**Calculated change in volume per atom, substitution energy and distance to the site's neighbours of tellurium-doped crystals that contain phosphorus**

All the values in the table below come from calculations, not measurements: PET-OMAD-S in UPET 0.3.1 was used to work out the change in volume per atom, substitution energy and distance to the site's neighbours of 14 tellurium-doped crystals that contain phosphorus.

```json
[
  {"crystal": "Sc2PBr3", "crystal structure": "P4/mmm", "defect": "Te-doped, cell of 24 atoms", "change in volume (%)": 3.13, "substitution energy (eV)": -0.974, "mean distance to neighbours (Å)": 2.90},
  {"crystal": "AlInSbP", "crystal structure": "R3m", "defect": "Te-doped, cell of 28 atoms", "change in volume (%)": 0.43, "substitution energy (eV)": -0.496, "mean distance to neighbours (Å)": 2.78},
  {"crystal": "AlIn4Sb2P3", "crystal structure": "R3m", "defect": "Te-doped, cell of 30 atoms", "change in volume (%)": 0.40, "substitution energy (eV)": -0.402, "mean distance to neighbours (Å)": 2.78},
  {"crystal": "AlGa3Sb2P2", "crystal structure": "Cm", "defect": "Te-doped, cell of 32 atoms", "change in volume (%)": 0.28, "substitution energy (eV)": -0.372, "mean distance to neighbours (Å)": 2.69},
  {"crystal": "In4As3P", "crystal structure": "Pmm2", "defect": "Te-doped, cell of 32 atoms", "change in volume (%)": 1.61, "substitution energy (eV)": -0.117, "mean distance to neighbours (Å)": 2.87},
  {"crystal": "AlInAsP", "crystal structure": "Pmm2", "defect": "Te-doped, cell of 32 atoms", "change in volume (%)": 2.15, "substitution energy (eV)": 0.175, "mean distance to neighbours (Å)": 2.78},
  {"crystal": "Mg2Si2AsP3", "crystal structure": "C2", "defect": "Te-doped, cell of 64 atoms", "change in volume (%)": 0.74, "substitution energy (eV)": 0.233, "mean distance to neighbours (Å)": 2.70},
  {"crystal": "K4Na4AsPCl2", "crystal structure": "Pm", "defect": "Te-doped, cell of 24 atoms", "change in volume (%)": 2.52, "substitution energy (eV)": 1.028, "mean distance to neighbours (Å)": 3.36},
  {"crystal": "Pd3P", "crystal structure": "Pnma", "defect": "Te-doped, cell of 32 atoms", "change in volume (%)": 3.11, "substitution energy (eV)": 1.990, "mean distance to neighbours (Å)": 2.61},
  {"crystal": "Nb2AsP", "crystal structure": "Imm2", "defect": "Te-doped, cell of 36 atoms", "change in volume (%)": 1.82, "substitution energy (eV)": 2.038, "mean distance to neighbours (Å)": 2.68},
  {"crystal": "Al4PN3", "crystal structure": "P3m1", "defect": "Te-doped, cell of 32 atoms", "change in volume (%)": 1.57, "substitution energy (eV)": 2.263, "mean distance to neighbours (Å)": 2.61},
  {"crystal": "MoP", "crystal structure": "WC type", "defect": "Te-doped, cell of 36 atoms", "change in volume (%)": 2.37, "substitution energy (eV)": 3.254, "mean distance to neighbours (Å)": 2.59},
  {"crystal": "Ir2P", "crystal structure": "antifluorite", "defect": "Te-doped, cell of 24 atoms", "change in volume (%)": 3.64, "substitution energy (eV)": 3.556, "mean distance to neighbours (Å)": 2.55},
  {"crystal": "B4PN3", "crystal structure": "Pmm2", "defect": "Te-doped, cell of 32 atoms", "change in volume (%)": 4.40, "substitution energy (eV)": 6.234, "mean distance to neighbours (Å)": 2.08}
]
```

Of the crystals in the table, Te-doped B4PN3 has the highest substitution energy, at 6.234 eV, and Te-doped Sc2PBr3 has the lowest, at -0.974 eV. The substitution energy and the distance to the site's neighbours tend to move in opposite directions in this table, although not without exception. Compare Te-doped K4Na4AsPCl2 with Te-doped AlInSbP. Although Te-doped K4Na4AsPCl2 has the higher substitution energy of the two (1.028 eV and -0.496 eV), its distance to the site's neighbours of 3.36 Å is larger than the 2.78 Å of Te-doped AlInSbP. The same thing happens with Te-doped In4As3P and Te-doped AlIn4Sb2P3. Although Te-doped In4As3P has a higher substitution energy than Te-doped AlIn4Sb2P3 (-0.117 eV versus -0.402 eV), its distance to the site's neighbours is larger (2.87 Å versus 2.78 Å). Splitting the table in two is useful here: the 3 crystals that contain antimony average -0.423 eV in substitution energy, and the others average 1.789 eV. We treat the defects as neutral, and the energies assume that atoms are exchanged with the pure elements.